# Exercise: densities of states near the Fermi level for crystals that contain tin

We look at 8 crystals that contain tin. The table gives their densities of states near the Fermi level. The values were calculated in VASP with LDA. The structures used here come from an earlier relaxation with PBEsol. The mean atomic mass was worked out from the formula. It is not a result of the calculations.

```
crystal    structure  mean atomic mass (u)  DOS within 0.2 eV of the Fermi level (states/eV per atom)
Si2GeSnC2       P3m1                 45.26                                                       0.14
TaSn2SbO6       Pmm2                 63.61                                                       0.23
V4Ge5Sn         Imm2                 68.56                                                       0.76
SiSn              Cm                 73.40                                                       0.08
Cu3Sn           Pmmn                 77.34                                                       0.27
GeSn            R-3m                 95.67                                                       0.18
CdSnTeSe         R3m                109.42                                                       0.20
CuPtSn2         Pnnm                124.01                                                       0.36
```

Of all the crystals, V4Ge5Sn has the highest density of states near the Fermi level. It is 0.76 states/eV per atom. At the other end stands SiSn, with 0.08 states/eV per atom. In this table, knowing the mean atomic mass does not tell us much about the density of states near the Fermi level.